## Calculated minimum optical phonon frequency, longitudinal speed of sound and lattice parameter a of crystals with the cubic perovskite structure

For 8 crystals with the cubic perovskite structure, the minimum optical phonon frequency, longitudinal speed of sound and lattice parameter a given here were calculated with PBEsol, using CP2K.

```
crystal  min. optical phonon at Γ (cm⁻¹)  longitudinal speed of sound (km/s)  a (Å)
SrTiO3                             −60.1                                8.18  3.908
BaSnO3                              22.6                                6.06  4.189
PbTiO3                            −136.6                                6.25  3.941
SrPbO3                             −85.7                                5.10  4.300
RbCdBr3                             23.1                                3.21  5.505
CaLiH3                             284.6                                8.37  3.578
BaZrO3                             109.4                                6.92  4.209
BaSiO3                             −62.5                                7.66  3.817
```

For most pairs of crystals in the table, the one with the larger lattice parameter a has the lower longitudinal speed of sound. An exception is SrTiO3 compared with BaSiO3: its lattice parameter a is larger, 3.908 Å against 3.817 Å, yet its longitudinal speed of sound, 8.18 km/s, is higher than the 7.66 km/s of BaSiO3. At the upper end of the longitudinal speed of sound values stands CaLiH3, with 8.37 km/s. At the lower end stands RbCdBr3, with 3.21 km/s. The table reports phonon frequencies, with imaginary values written as negative numbers. A structure that has one or more of these is not stable in this form.